Listed here are 9 crystals of space group R-3c together with their volume per atom and band gap. The values were computed with rSCAN in VASP.

```
crystal  volume per atom (Å³)  band gap (eV)
MgCO3                   9.166           5.72
Zr3O                   17.937           0.00
Zr3N                   18.193           0.00
Zr3C                   18.994           0.00
CaGeO3                 14.333           3.39
CdSiO3                  9.187           3.28
CaCO3                  12.183           5.72
CdGeO3                 10.378           1.75
Al2O3                   8.441           7.20
```

As a tendency, the crystals whose band gap is larger show a smaller volume per atom. CaGeO3 and CdGeO3 do not follow the tendency. The band gap is 3.39 eV for CaGeO3 and 1.75 eV for CdGeO3, so larger for CaGeO3, while the volume per atom of CaGeO3 (14.333 Å³) is larger than that of CdGeO3 (10.378 Å³).

Likewise, CaCO3 has the larger band gap when compared with CdSiO3, with 5.72 eV against 3.28 eV. Its volume per atom is nevertheless larger: 12.183 Å³ for CaCO3 and 9.187 Å³ for CdSiO3. The largest volume per atom in the table is that of Zr3C, at 18.994 Å³, and the smallest is that of Al2O3, at 8.441 Å³. The 3 crystals that contain zirconium have a mean volume per atom of 18.375 Å³. The others have a mean of 10.615 Å³.